# Data set of Fermi velocity and density of states near the Fermi level for crystals that contain nitrogen

Here you will find calculated values of the Fermi velocity and density of states near the Fermi level for 18 crystals that contain nitrogen. The calculations were done with r2SCAN in GPAW 26.7.0. The mean atomic mass depends only on the formula and is listed for reference, not as a calculated result.

| crystal | mean Fermi velocity (×10⁵ m/s) | DOS within 0.2 eV of the Fermi level (states/eV per atom) | mean atomic mass (u) |
|---|---|---|---|
| CaN2 (I4/mmm) | 5.5 | 0.4 | 22.7 |
| HfTiCN (R3m) | 6.8 | 0.3 | 63.1 |
| In2TeN (R-3m) | 8.0 | 0.3 | 92.8 |
| Ti2SiN (R-3m) | 4.2 | 0.6 | 34.5 |
| CrWN2 (Pmm2) | 3.3 | 0.6 | 66.0 |
| ZrCuN2 (P3m1) | 2.4 | 0.9 | 45.7 |
| HfN (WC type) | 3.4 | 0.8 | 96.2 |
| TaWN2 (P-6m2) | 5.4 | 0.4 | 98.2 |
| CrN (rock salt) | 2.6 | 0.3 | 33.0 |
| MoN (WC type) | 6.3 | 0.5 | 55.0 |
| KN2 (I4/mmm) | 3.4 | 0.6 | 22.4 |
| AlWN2 (P3m1) | 2.4 | 0.7 | 59.7 |
| TiMoN2 (R-3m) | 5.3 | 0.5 | 43.0 |
| ZrHfN2 (R-3m) | 8.4 | 0.3 | 74.4 |
| Ba2N (R-3m) | 3.1 | 0.5 | 96.2 |
| B2PN (P-3m1) | 10.2 | 0.3 | 16.7 |
| ZrTiCN (P4/mmm) | 6.4 | 0.3 | 41.3 |
| TiNbN2 (P-6m2) | 2.4 | 0.6 | 42.2 |

Looking at the Fermi velocity and the density of states near the Fermi level side by side, one tends to fall as the other rises. Compare MoN with CrN. Although MoN has the higher Fermi velocity (6.3 ×10⁵ m/s, against 2.6 ×10⁵ m/s for CrN), its density of states near the Fermi level of 0.5 states/eV per atom is higher than the 0.3 states/eV per atom of CrN.